### Calculated band gap, electron affinity and ionisation energy for films with (11-20) faces

For 12 films with (11-20) faces, we calculated the band gap, electron affinity and ionisation energy with PW91 in GPAW, and the results are listed in the table. Keep in mind that the structures were not relaxed with the same method: the relaxation was done with r2SCAN.

| crystal | crystal structure | film | band gap (eV) | electron affinity (eV) | ionisation energy (eV) |
|---|---|---|---|---|---|
| Mg2SeS(11-20) | – | 8 Å, S at the surface | 3.04 | 3.446 | 6.48 |
| MgSe(11-20) | – | 8 Å, Se at the surface | 2.87 | 3.543 | 6.41 |
| Mg2TeSe(11-20) | – | 8 Å, Te at the surface | 2.70 | 3.450 | 6.15 |
| Zn2BeSeS2(11-20) | P3m1 | 5.6 Å | 2.26 | 3.763 | 6.03 |
| MgO(11-20) | wurtzite | 16.5 Å | 3.27 | 2.385 | 5.66 |
| ZnSiN2(11-20) | P3m1 | 6.1 Å | 1.32 | 4.058 | 5.38 |
| B3SbAs2(11-20) | P3m1 | 7.0 Å | 0.38 | 4.698 | 5.08 |
| AlInSbP(11-20) | R3m | 10.8 Å | 0.86 | 4.055 | 4.92 |
| InSb(11-20) | wurtzite | 4.7 Å | 1.45 | 3.427 | 4.88 |
| GeSn2Te2Se(11-20) | P3m1 | 8.5 Å | 0.79 | 4.009 | 4.80 |
| HfSiC2(11-20) | P3m1 | 10.1 Å | 1.31 | 2.491 | 3.81 |
| KCrS2(11-20) | R-3m | 7.2 Å | 0.19 | 3.221 | 3.41 |

The band gap runs from 0.19 eV for KCrS2(11-20) up to 3.27 eV for MgO(11-20). On the whole, band gap and ionisation energy move in the same direction here. Crystals with a larger band gap mostly show a higher ionisation energy. The tendency does not hold everywhere. Take HfSiC2(11-20) and B3SbAs2(11-20): HfSiC2(11-20) has the larger band gap, 1.31 eV against 0.38 eV, but its ionisation energy of 3.81 eV is lower than the 5.08 eV of B3SbAs2(11-20). With 1.32 eV and 1.31 eV, ZnSiN2(11-20) and HfSiC2(11-20) are almost equal in band gap, yet the ionisation energy is 5.38 eV for ZnSiN2(11-20) and 3.81 eV for HfSiC2(11-20). It helps to group the crystals. Those that contain magnesium, 4 in all, have a mean band gap of 2.97 eV, while the others come to 1.07 eV.